**A computational survey of melting point and formation energy in crystals with the rock-salt structure**

The melting point and formation energy of 6 crystals with the rock-salt structure were determined by PBEsol calculations in VASP and are presented below. Melting was simulated with a machine-learned potential, and the result corrected to PBEsol.

```
crystal  melting point (K)  formation energy (eV/atom)
PbSe               1273.77                      -0.541
YSb                2200.63                      -1.197
PbTe               1150.66                      -0.375
SrTe               2146.89                      -1.735
PbS                1326.61                      -0.553
YS                 2542.32                      -2.144
```

The melting point generally runs counter to the formation energy, being lower in crystals whose formation energy is higher. This tendency is not without exceptions. Although YSb has the higher formation energy (-1.197 eV/atom against -1.735 eV/atom for SrTe), its melting point of 2200.63 K is higher than that of SrTe, 2146.89 K.